Crystals that contain yttrium and their computed Poisson's ratio, band gap and density

The table below covers 8 crystals that contain yttrium. For each one it gives the Poisson's ratio, band gap and density as I computed them with PBEsol in the unnamed code.

| crystal | structure | Poisson's ratio | band gap (eV) | density (g/cm³) |
|---|---|---|---|---|
| YAl3 | Cu3Au type | 0.18 | 0.00 | 3.75 |
| Y3TiN4 | Cmmm | 0.21 | 0.00 | 5.98 |
| LuYB4C4 | P4/m | 0.22 | 0.00 | 6.07 |
| YSc2In2N5 | P-1 | 0.25 | 1.41 | 6.43 |
| Y2InN3 | P-3m1 | 0.27 | 1.24 | 6.77 |
| YNbN2 | P6_3/mmc | 0.23 | 0.00 | 7.32 |
| Ce2YO3 | P-3m1 | 0.26 | 0.00 | 8.02 |
| YBi | rock salt | 0.27 | 0.00 | 8.15 |

As a rough trend, the entries with a higher density also have a higher Poisson's ratio. I'd point to Ce2YO3 and Y2InN3 as one exception. The density is 8.02 g/cm³ for Ce2YO3 and 6.77 g/cm³ for Y2InN3, while the Poisson's ratio is 0.26 for Ce2YO3 and 0.27 for Y2InN3, so the Poisson's ratio of Ce2YO3 is lower despite its higher density.

Band gaps calculated with PBEsol are usually smaller than measured ones.